Table of electron affinity and ionisation energy for films that contain arsenic

Calculated values of electron affinity and ionisation energy are given for 11 films that contain arsenic. All calculations were carried out in VASP at the HSE06 level. Prior to these calculations, all structures were relaxed with PBEsol.

```
crystal            crystal structure    film  electron affinity (eV)  ionisation energy (eV)
Al2AsP(11-20)                    R3m   3.9 Å                   3.496                   6.315
Al4SbAs2P(010)                    Cm   4.1 Å                   3.510                   6.033
AlIn4Sb3As2(010)                  Cm   8.9 Å                   3.633                   5.186
Ga2InSb2As(11-20)               P3m1   8.6 Å                   3.705                   5.060
AlIn2SbAs2(010)                 Imm2   8.6 Å                   3.744                   5.068
Ga4InAs5(100)                    I-4  18.2 Å                   3.886                   5.313
InAs(110)                zinc blende  10.7 Å                   3.904                   5.234
ZnSnAs2(110)                   I-42d   4.1 Å                   4.000                   5.504
Al3Sb2As(11-20)                 P3m1   8.5 Å                   4.038                   5.428
AlIn2Sb2As(11-20)               P3m1   6.6 Å                   4.496                   5.176
Al3AsP2(100)                    Imm2   5.9 Å                   5.007                   5.966
```

- Among the listed crystals, the electron affinity of Al3AsP2(100) is largest and that of Al2AsP(11-20) is smallest, with 5.007 eV and 3.496 eV respectively.
- In this table, the electron affinity does not follow the ionisation energy in any clear way.
- The ionisation energy of AlIn4Sb3As2(010) is 5.186 eV and that of AlIn2Sb2As(11-20) is 5.176 eV, so the two are close in this respect. Their electron affinity, however, is 3.633 eV and 4.496 eV respectively.